We look at 16 crystals of space group I4mm. Their shear modulus and volume per atom were calculated with MACE-MPA-0. The code was MACE.

| crystal | shear modulus (GPa) | volume per atom (Å³) |
|---|---|---|
| Sr3NbGaO7 | 51.43 | 14.27 |
| BaPdSiGe2 | 31.22 | 21.67 |
| Ca4BiAsO | 31.51 | 25.54 |
| Au3Pt3WMo | 45.43 | 16.73 |
| VCoCu | 35.86 | 11.99 |
| Al2NiCuRu | 57.48 | 13.01 |
| HfTiMoN3 | 109.74 | 10.72 |
| TaVWSi6 | 140.63 | 13.59 |
| Ti2Cu3RuW2 | 35.22 | 14.36 |
| TiNb2CN2 | 141.46 | 10.65 |
| LaInRh2Sn | 12.90 | 22.92 |
| BaFe2SbP | 43.34 | 20.32 |
| CoPdRuSi6 | 31.54 | 14.64 |
| Ta2VWSi6Ge2 | 118.58 | 14.33 |
| SrPd2AsP | 29.42 | 19.16 |
| Cu2AgAuSn2 | 17.43 | 18.85 |

As a rule, a higher shear modulus comes with a smaller volume per atom. The rule is not strict. Compare Ta2VWSi6Ge2 with VCoCu. Ta2VWSi6Ge2 has the higher shear modulus: 118.58 GPa against 35.86 GPa. Its volume per atom is larger, though: 14.33 Å³ against 11.99 Å³. Consider the 3 crystals that contain titanium. On average their volume per atom is 11.91 Å³. The remaining crystals average 17.46 Å³.